The table lists the surface energy and minimum direct gap of 17 films with (001) faces, calculated with PBE in Quantum ESPRESSO.

```json
[
  {"crystal": "MgO(001)", "crystal structure": "Pm-3n", "film": "6.6 Å", "surface energy (J/m²)": 2.164, "minimum direct gap (eV)": 0.48},
  {"crystal": "PtSnSe(001)", "crystal structure": "P2_13", "film": "6.4 Å", "surface energy (J/m²)": 0.329, "minimum direct gap (eV)": 0.80},
  {"crystal": "SnS2(001)", "crystal structure": "Fd-3m", "film": "7.9 Å", "surface energy (J/m²)": 0.285, "minimum direct gap (eV)": 0.94},
  {"crystal": "Bi2Se3(001)", "crystal structure": "Pnma", "film": "17.1 Å", "surface energy (J/m²)": 0.216, "minimum direct gap (eV)": 1.14},
  {"crystal": "SrTe2(001)", "crystal structure": "Pa-3", "film": "7.9 Å", "surface energy (J/m²)": 0.211, "minimum direct gap (eV)": 1.60},
  {"crystal": "Hf2S3O(001)", "crystal structure": "P2_1", "film": "19.7 Å", "surface energy (J/m²)": 0.685, "minimum direct gap (eV)": 1.70},
  {"crystal": "AlGaO3(001)", "crystal structure": "C2/m", "film": "5.6 Å", "surface energy (J/m²)": 1.812, "minimum direct gap (eV)": 2.02},
  {"crystal": "HfSnO4(001)", "crystal structure": "P2_1/c", "film": "8.1 Å", "surface energy (J/m²)": 1.333, "minimum direct gap (eV)": 2.19},
  {"crystal": "AgCl(001)", "crystal structure": "rock salt", "film": "11.2 Å", "surface energy (J/m²)": 0.124, "minimum direct gap (eV)": 2.22},
  {"crystal": "CaSe(001)", "crystal structure": "rock salt", "film": "8.9 Å", "surface energy (J/m²)": 0.371, "minimum direct gap (eV)": 2.28},
  {"crystal": "BiAsO4(001)", "crystal structure": "I4_1/a", "film": "11.9 Å", "surface energy (J/m²)": 0.424, "minimum direct gap (eV)": 2.62},
  {"crystal": "HfTiO4(001)", "crystal structure": "P2_1/c", "film": "10.4 Å", "surface energy (J/m²)": 1.052, "minimum direct gap (eV)": 2.66},
  {"crystal": "CaO(001)", "crystal structure": "rock salt", "film": "19.4 Å", "surface energy (J/m²)": 0.653, "minimum direct gap (eV)": 2.96},
  {"crystal": "TaAlO4(001)", "crystal structure": "P2/c", "film": "9.9 Å", "surface energy (J/m²)": 1.403, "minimum direct gap (eV)": 3.00},
  {"crystal": "NaTaO3(001)", "crystal structure": "Pnma", "film": "5.5 Å", "surface energy (J/m²)": 0.853, "minimum direct gap (eV)": 3.55},
  {"crystal": "LuScO3(001)", "crystal structure": "C2/m", "film": "5.9 Å", "surface energy (J/m²)": 0.891, "minimum direct gap (eV)": 3.76},
  {"crystal": "SiGeO4(001)", "crystal structure": "P2_1/c", "film": "4.7 Å", "surface energy (J/m²)": 0.677, "minimum direct gap (eV)": 4.09}
]
```

With 2.164 J/m², MgO(001) shows the highest surface energy. AgCl(001) shows the lowest, with 0.124 J/m². The data give no clear link between the surface energy and the minimum direct gap. Hf2S3O(001) (surface energy 0.685 J/m², minimum direct gap 1.70 eV) and SiGeO4(001) (surface energy 0.677 J/m², minimum direct gap 4.09 eV) match in surface energy but not in minimum direct gap.